**Computed effective electron mass, effective hole mass and density of selected crystals that contain lead**

The following table summarises effective electron mass, effective hole mass and density for 11 crystals that contain lead. The values were computed in VASP at the PBEsol level.

```
crystal,structure,electron mass (mₑ),hole mass (mₑ),density (g/cm³)
Ta2Pb3O8,C2,0.742,1.259,9.5
ZrGa2PbO6,R32,0.727,1.431,7.9
SrZr2PbO6,Amm2,0.711,0.700,6.6
ZnHgPbS3,C2,0.543,0.415,7.1
ZrTiPb2S6,Amm2,0.459,0.596,5.2
Cs2CdPbCl6,P4/mmm,0.374,0.241,4.1
SnPbBr2O,Immm,0.346,0.654,6.6
Cs2Pb2Br3Cl3,Pmm2,0.323,0.171,4.5
Cs4CaPb3Br12,Im-3m,0.273,0.262,4.5
ScNbPb2O6,Fm-3m,0.266,0.447,8.1
HgPbTe2,P6_3mc,0.099,0.436,6.9
```

At the ends of the range of the effective hole mass stand ZrGa2PbO6 (1.431 mₑ) and Cs2Pb2Br3Cl3 (0.171 mₑ). A general tendency is seen: as the density becomes higher, the effective hole mass mostly becomes larger too. An exception is seen for ZnHgPbS3 and ZrTiPb2S6: ZnHgPbS3 has the higher density of the two (7.1 g/cm³ against 5.2 g/cm³), yet its effective hole mass is smaller (0.415 mₑ against 0.596 mₑ).